### Crystals of space group P-43m: computed formation energy, mean nearest-neighbour distance and Young's modulus

Here are the calculated formation energy, mean nearest-neighbour distance and Young's modulus for 10 crystals of space group P-43m, obtained with PBE in GPAW.

| crystal | formation energy (eV/atom) | mean nearest-neighbour distance (Å) | Young's modulus (GPa) |
|---|---|---|---|
| Y4P2Se3 | -1.23 | 2.75 | 18.70 |
| AlGa3Sb4 | -0.17 | 2.69 | 71.78 |
| In4AsP3 | -0.25 | 2.59 | 77.12 |
| Si5Sn3 | 0.14 | 2.49 | 101.97 |
| Al4AsP3 | -0.59 | 2.40 | 113.28 |
| Si7Sn | 0.08 | 2.41 | 130.46 |
| Si5Ge3 | 0.03 | 2.40 | 137.57 |
| Si7C | 0.18 | 2.14 | 176.67 |
| Zr3TiNi4Sn4 | -0.66 | 2.63 | 180.92 |
| GaB3P4 | -0.19 | 2.06 | 251.57 |

There is a tendency for the mean nearest-neighbour distance to be smaller in crystals whose Young's modulus is higher. An exception is Zr3TiNi4Sn4: its Young's modulus is higher than that of Al4AsP3 (180.92 GPa against 113.28 GPa), yet its mean nearest-neighbour distance is larger (2.63 Å against 2.40 Å). Of the crystals in the table, GaB3P4 has the highest Young's modulus, 251.57 GPa, and Y4P2Se3 the lowest Young's modulus, 18.70 GPa.